**Crystals of four elements, calculated densities of states near the Fermi level**

Logged here are 20 crystals of four elements with their densities of states near the Fermi level, computed at the PBE level using CP2K. These runs used structures relaxed previously with LDA. Unlike the other columns, the mean atomic mass is not a computed quantity but follows from the formula.

```
crystal             mean atomic mass (u)  DOS within 0.2 eV of the Fermi level (states/eV per atom)
Ti3V2CN4 (R-3m)                    31.35                                                       0.48
GaCo2CuO4 (C2/m)                   39.39                                                       0.26
SrCaCuO3 (Imm2)                    39.87                                                       0.11
Zr3V2CN4 (R-3m)                    44.36                                                       0.46
Ga5AsP2N2 (R3m)                    51.35                                                       0.06
SrCdCuO3 (Imm2)                    51.93                                                       0.12
HfTi2N2O (I4mm)                    53.04                                                       0.46
Zr3Co3Si2Ge (P-6)                  64.36                                                       0.72
SrCuPbO3 (Imm2)                    67.73                                                       0.12
FeCoPt2B4 (Pm)                     68.52                                                       0.23
ZrRu2MoN2 (P4mm)                   69.55                                                       0.78
Ta2Nb2SiC3 (R3m)                   76.48                                                       0.52
HfTaNbC3 (I4mm)                    81.40                                                       0.30
TaNbWC3 (I4mm)                     82.29                                                       0.38
TiFeNiRe (P4mm)                    87.15                                                       1.14
HfTiW2Si4 (Pmm2)                   88.30                                                       0.40
Hf2CoPtSi4 (Pm)                    90.42                                                       0.40
TaNbAsP (Imm2)                     94.94                                                       0.13
LuIn2Bi2As (P-6m2)                149.58                                                       0.05
LiCdAu2Pt4 (Pmmm)                 161.70                                                       0.49
```

The density of states near the Fermi level is highest for TiFeNiRe (1.14 states/eV per atom) and lowest for LuIn2Bi2As (0.05 states/eV per atom). In this table there is no clear relation between mean atomic mass and density of states near the Fermi level. With a mean atomic mass of 68.52 u, FeCoPt2B4 is very near ZrRu2MoN2 at 69.55 u. The density of states near the Fermi level is another matter: 0.23 states/eV per atom against 0.78 states/eV per atom. Splitting the table, the 3 crystals that contain arsenic average 0.08 states/eV per atom in density of states near the Fermi level, and the rest average 0.43 states/eV per atom.